This table holds calculated values for 6 crystals of three elements. It gives their band gap, effective hole mass and effective electron mass. LDA in GPAW was used. The structures come from an earlier relaxation with rev-vdW-DF2.

```
crystal  structure  band gap (eV)  hole mass (mₑ)  electron mass (mₑ)
In2ICl        Amm2            1.0           0.319                 0.3
SnPb2I6       P3m1            1.8           0.772                 0.3
PtSnS4       P-3m1            0.5           1.165                 0.4
HfSnS4       P-3m1            0.8           0.770                 0.4
BePbS2        P3m1            0.3           0.531                 0.6
WMoO4        P-6m2            0.4           0.476                 0.6
```

Crystals with a larger effective electron mass mostly have a smaller band gap. The mean band gap is 0.5 eV for the crystals that contain sulfur. There are 3 of them. The mean for all other crystals is 1.1 eV. The band gap ranges from 0.3 eV for BePbS2 to 1.8 eV for SnPb2I6.

The band gaps here use LDA. They are usually smaller than measured values.